Gathered in the table are 10 films that contain germanium, together with their minimum direct gap, ionisation energy and electron affinity as calculated with GPAW using HSE06@PBE. Before these calculations, all structures were relaxed using PBE.

\begin{tabular}{lrrrrr}
\hline
crystal & crystal structure & film & minimum direct gap (eV) & ionisation energy (eV) & electron affinity (eV) \\
\hline
MgGeO3(0001) & R-3 & 13.9 Å & 5.404 & 7.15 & 1.820 \\
Si2Ge3Sn(100) & Pmn2\_1 & 6.2 Å, H-capped & 2.159 & 5.10 & 2.997 \\
SiGe(100) & Pmma & 11.9 Å, H-capped & 1.641 & 4.84 & 3.276 \\
Si3Ge(100) & P2/m & 19.2 Å, H-capped & 1.496 & 4.95 & 3.623 \\
Ge2SnTeSe2(11-20) & P3m1 & 4.2 Å & 1.695 & 5.28 & 3.737 \\
Ge3TeSeS(010) & Cm & 4.0 Å & 1.716 & 5.39 & 3.868 \\
GeSe2(100) & Fdd2 & 12.7 Å & 1.837 & 5.91 & 4.069 \\
Ge2SiN4(010) & P2\_1/m & 7.6 Å & 2.110 & 6.73 & 4.625 \\
Ge2N2O(110) & Imm2 & 11.8 Å & 3.095 & 7.72 & 4.806 \\
Si3GeO8(010) & Cmmm & 9.1 Å & 4.075 & 8.93 & 4.902 \\
\hline
\end{tabular}

The data suggest that the ionisation energy is generally higher in crystals whose minimum direct gap is larger. One pair that goes against it is Si2Ge3Sn(100) and Ge3TeSeS(010). Although Si2Ge3Sn(100) has the larger minimum direct gap, 2.159 eV compared with 1.716 eV, its ionisation energy of 5.10 eV is lower than the 5.39 eV of Ge3TeSeS(010). A mean ionisation energy of 7.93 eV is found for the 3 crystals that contain oxygen, whereas the others reach an average of 5.46 eV.